Log entry, crystals that contain chlorine: band gap, volume per atom and density

We ran PBE calculations in VASP 6.6.1 on 6 crystals that contain chlorine and collected their band gap, volume per atom and density in the table below.

| crystal | structure | band gap (eV) | volume per atom (Å³) | density (g/cm³) |
|---|---|---|---|---|
| Na2ClF | P4/mmm | 5.13 | 18.7 | 2.226 |
| CeClO | P4/nmm | 0.00 | 19.1 | 5.538 |
| Pd2NCl | P4_2 | 0.00 | 19.8 | 5.486 |
| Sr2Zr2As3Cl3 | Amm2 | 0.00 | 27.2 | 4.211 |
| K2LiLaCl6 | Fm-3m | 4.63 | 30.1 | 2.407 |
| Cs2TlBiCl6 | Fm-3m | 2.22 | 38.8 | 3.817 |

The band gap and the density mostly move in opposite directions here, with a few crystals out of step.